SIESTA 5.4.2 was used to compute the band gaps of 10 crystals that contain antimony with optB88-vdW. The table collects the results. The atom positions and cell shapes come from an earlier relaxation with PBE+D3(BJ). The mean atomic mass is simply worked out from the chemical formula, not from the calculations.

```json
[
  {"crystal": "Sb2SeSI2", "structure": "Pmn2_1", "mean atomic mass (u)": 101.39, "band gap (eV)": 1.42},
  {"crystal": "GaSb3Te3Se3", "structure": "P3m1", "mean atomic mass (u)": 105.47, "band gap (eV)": 0.31},
  {"crystal": "Sb2TeSe2", "structure": "R3m", "mean atomic mass (u)": 105.81, "band gap (eV)": 0.28},
  {"crystal": "Sc2Sb2Te5Se", "structure": "R3m", "mean atomic mass (u)": 105.04, "band gap (eV)": 0.22},
  {"crystal": "Sb2As2Te5Se", "structure": "R3m", "mean atomic mass (u)": 111.03, "band gap (eV)": 0.18},
  {"crystal": "VSbSe4", "structure": "P-6m2", "mean atomic mass (u)": 81.43, "band gap (eV)": 0.00},
  {"crystal": "Al3Ga3Sb2N4", "structure": "Amm2", "mean atomic mass (u)": 49.14, "band gap (eV)": 0.00},
  {"crystal": "B2SbN", "structure": "Amm2", "mean atomic mass (u)": 39.35, "band gap (eV)": 0.00},
  {"crystal": "B5SbN6", "structure": "P-6m2", "mean atomic mass (u)": 21.65, "band gap (eV)": 0.00},
  {"crystal": "GaB3SbN3", "structure": "Pmm2", "mean atomic mass (u)": 33.24, "band gap (eV)": 0.00}
]
```

6 crystals in the table contain selenium. Their mean band gap is 0.40 eV. For the rest, it is 0.00 eV. Crystals with a larger band gap mostly have a higher mean atomic mass as well. The rule is not strict, though. Sb2SeSI2 and Sb2As2Te5Se go against the trend. The band gap is 1.42 eV for Sb2SeSI2 and 0.18 eV for Sb2As2Te5Se. But the mean atomic mass is 101.39 u for Sb2SeSI2 and 111.03 u for Sb2As2Te5Se, so it is lower for Sb2SeSI2.

One caution applies. Some of these crystals exist only on paper, and calculations like these do not reveal which ones can be made.